Here I collect 16 crystals that contain tellurium and give their elastic constant C12, maximum zone-centre phonon frequency without LO shift and shear modulus, each calculated with PET-OMAD-S+D3(BJ) using UPET.

<table>
<tr><th>crystal</th><th>C12 (GPa)</th><th>max. phonon at Γ, no LO shift (cm⁻¹)</th><th>shear modulus (GPa)</th></tr>
<tr><td>Sb2TeSeS (R3m)</td><td>19</td><td>235.63</td><td>21.7</td></tr>
<tr><td>BiSb3Te2Se4 (R3m)</td><td>28</td><td>199.54</td><td>20.9</td></tr>
<tr><td>Zn5Te3Se2 (I-4m2)</td><td>28</td><td>227.79</td><td>24.7</td></tr>
<tr><td>ScAsTe2Se (R3m)</td><td>30</td><td>265.95</td><td>35.1</td></tr>
<tr><td>Bi2TeSe (P3m1)</td><td>30</td><td>160.41</td><td>18.7</td></tr>
<tr><td>Mg3Te2S (P3m1)</td><td>35</td><td>365.28</td><td>11.8</td></tr>
<tr><td>W4Te3Se5 (P3m1)</td><td>36</td><td>300.02</td><td>45.8</td></tr>
<tr><td>Mg5TeSe4 (I4/m)</td><td>36</td><td>299.07</td><td>43.4</td></tr>
<tr><td>Mg3TeSe2 (P6_3mc)</td><td>41</td><td>325.05</td><td>11.5</td></tr>
<tr><td>Cd5Te2Se2S (R3m)</td><td>42</td><td>284.66</td><td>13.4</td></tr>
<tr><td>Zn5Te2Se2S (R3m)</td><td>44</td><td>325.33</td><td>26.2</td></tr>
<tr><td>Mg6TeSe3S2 (P3m1)</td><td>44</td><td>377.53</td><td>12.4</td></tr>
<tr><td>Mg5TeS4 (R3m)</td><td>45</td><td>395.11</td><td>15.3</td></tr>
<tr><td>Mg2Cd2TeS3 (R3m)</td><td>45</td><td>364.46</td><td>15.0</td></tr>
<tr><td>Zn3TeSe2 (P6_3mc)</td><td>49</td><td>245.39</td><td>25.4</td></tr>
<tr><td>WMoTe2S2 (P-6m2)</td><td>50</td><td>425.94</td><td>49.0</td></tr>
</table>

Of all the crystals here, WMoTe2S2 has the highest maximum zone-centre phonon frequency without LO shift (425.94 cm⁻¹), while Bi2TeSe has the lowest (160.41 cm⁻¹). A higher elastic constant C12 usually goes with a higher maximum zone-centre phonon frequency without LO shift here. The tendency does not hold for Zn3TeSe2 and Mg3Te2S. The elastic constant C12 of Zn3TeSe2 is 49 GPa and that of Mg3Te2S is 35 GPa, but the maximum zone-centre phonon frequency without LO shift of Zn3TeSe2, 245.39 cm⁻¹, is lower than the 365.28 cm⁻¹ of Mg3Te2S. The mean maximum zone-centre phonon frequency without LO shift is 270.53 cm⁻¹ for the 12 crystals that contain selenium and 387.70 cm⁻¹ for all other crystals here.

I should add that such calculations leave open whether each of these crystals can be made. Some of them exist only on paper.